The values of band gap, mean nearest-neighbour distance and ionisation energy below were calculated, not measured. They cover 11 films that contain cadmium and were obtained with r2SCAN in VASP 6.6.1.

| crystal | crystal structure | film | band gap (eV) | mean nearest-neighbour distance (Å) | ionisation energy (eV) |
|---|---|---|---|---|---|
| ZnCdHgTe3(010) | Imm2 | 6.7 Å | 1.499 | 2.71 | 5.269 |
| HgCdTe2(11-20) | P3m1 | 4.6 Å | 2.216 | 2.75 | 5.594 |
| MgCdSe2(11-20) | R-3m | 3.9 Å | 1.680 | 2.53 | 5.603 |
| CdO(110) | zinc blende | 9.0 Å | 0.748 | 2.15 | 5.789 |
| CdHgTeS(11-20) | P3m1 | 4.4 Å | 2.139 | 2.54 | 5.816 |
| CdSe(110) | zinc blende | 6.5 Å | 1.867 | 2.61 | 5.882 |
| CdZnS2(110) | I-42d | 7.9 Å | 2.457 | 2.34 | 6.297 |
| CdS(11-20) | wurtzite | 8.3 Å | 2.293 | 2.49 | 6.387 |
| Be4CdSe2S3(11-20) | R3m | 5.4 Å | 2.899 | 2.12 | 6.431 |
| Zn2CdS3(100) | Cmc2_1 | 17.8 Å | 2.564 | 2.34 | 6.473 |
| MgCdS2(11-20) | P3m1 | 4.1 Å | 3.400 | 2.39 | 6.710 |

- Sorting by the band gap roughly sorts the crystals by the ionisation energy as well, in the same direction.
- One exception involves HgCdTe2(11-20) and CdO(110). Of the two, HgCdTe2(11-20) has the larger band gap, 2.216 eV to 0.748 eV. Its ionisation energy, at 5.594 eV, is lower than the 5.789 eV of CdO(110).
- For the 6 crystals that contain sulfur, the mean ionisation energy is 6.352 eV. For the rest it is 5.627 eV.